Computed volume per atom and density across crystals of space group Pn-3m

The table lists the volume per atom and density of 9 crystals of space group Pn-3m, calculated with r2SCAN in the unnamed plane-wave code. The mean atomic mass requires no calculation beyond the formula itself.

| crystal | volume per atom (Å³) | mean atomic mass (u) | density (g/cm³) |
|---|---|---|---|
| Si2B | 15.5 | 22.3 | 2.4 |
| TiH2 | 9.8 | 16.6 | 2.8 |
| Ti2H | 12.6 | 32.2 | 4.3 |
| SnSb2 | 43.7 | 120.7 | 4.6 |
| Zr2O | 19.0 | 66.1 | 5.8 |
| Cu2O | 12.8 | 47.7 | 6.2 |
| Ag2O3 | 12.7 | 52.7 | 6.9 |
| Ag2O | 17.9 | 77.2 | 7.1 |
| Pb2O | 26.4 | 143.5 | 9.0 |

In this table, density and mean atomic mass tend to rise together. Compare Ag2O3 and SnSb2: the density is 6.9 g/cm³ for Ag2O3 and 4.6 g/cm³ for SnSb2, yet the mean atomic mass of Ag2O3, 52.7 u, is lower than that of SnSb2, 120.7 u.

Density is mean atomic mass divided by volume per atom. For SnSb2 the volume per atom is 43.7 Å³, for Ag2O3 it is 12.7 Å³. This larger volume more than offsets the heavier atoms of SnSb2, which makes SnSb2 the less dense crystal. Averaged over the 5 crystals that contain oxygen, the density is 7.0 g/cm³, compared with 3.5 g/cm³ for the rest. Of all entries, Pb2O has the highest density, 9.0 g/cm³, and Si2B the lowest, 2.4 g/cm³.